**Crystals that contain caesium: elastic constant C44, shear modulus, volume per atom and elastic constant C12**

Entries: 13 crystals that contain caesium. For each, elastic constant C44, shear modulus, volume per atom and elastic constant C12 as calculated with PET-MAD-S 1.6 (UPET 0.3.1).

| crystal | structure | C44 (GPa) | shear modulus (GPa) | volume per atom (Å³) | C12 (GPa) |
|---|---|---|---|---|---|
| Cs2Rb2PCl | R-3m | 6.82 | 5.8 | 45.769 | 7.9 |
| Cs2PtCl6 | Fm-3m | 8.53 | 7.0 | 30.678 | 8.0 |
| Cs2NaSbCl6 | Fm-3m | 9.41 | 11.8 | 31.343 | 9.8 |
| Cs2NaBr3 | P-3m1 | 11.20 | 5.8 | 39.689 | 10.4 |
| Cs2LiAlI6 | P4/mmm | 7.04 | 8.8 | 40.135 | 12.0 |
| Cs2CdPbCl6 | Fm-3m | 8.35 | 11.8 | 32.564 | 15.9 |
| Cs2CuBiCl6 | P4/mmm | 11.63 | 12.6 | 29.867 | 17.5 |
| CsHgCl3 | cubic perovskite | 12.67 | 13.9 | 30.237 | 20.8 |
| Cs2CdPbH6 | Fm-3m | 26.67 | 19.3 | 17.400 | 22.1 |
| Cs2CdHgCl6 | Fm-3m | 13.53 | 12.1 | 29.650 | 26.2 |
| CsTlF2 | P4/mmm | 8.67 | 11.9 | 24.536 | 29.7 |
| CsRbMg2F6 | P4/mmm | 52.13 | 44.7 | 14.079 | 51.8 |
| CsTi2PC | P4mm | 0.78 | 10.0 | 24.403 | 55.8 |

Crystals with a larger volume per atom mostly have a lower elastic constant C12. Cs2LiAlI6 vs Cs2PtCl6: the volume per atom of Cs2LiAlI6 is larger (40.135 Å³ vs 30.678 Å³), its elastic constant C12 higher (12.0 GPa vs 8.0 GPa). Contrary to the trend. CsTlF2 against Cs2CdPbH6 is a further case. The volume per atom of CsTlF2 is larger (24.536 Å³ against 17.400 Å³), while its elastic constant C12, at 29.7 GPa, is higher than the 22.1 GPa found for Cs2CdPbH6. Range of volume per atom: from 14.079 Å³ for CsRbMg2F6 to 45.769 Å³ for Cs2Rb2PCl. Pair CsTlF2/CsTi2PC. Volume per atom: 24.536 Å³/24.403 Å³, nearly equal. Elastic constant C12: 29.7 GPa/55.8 GPa, clearly apart.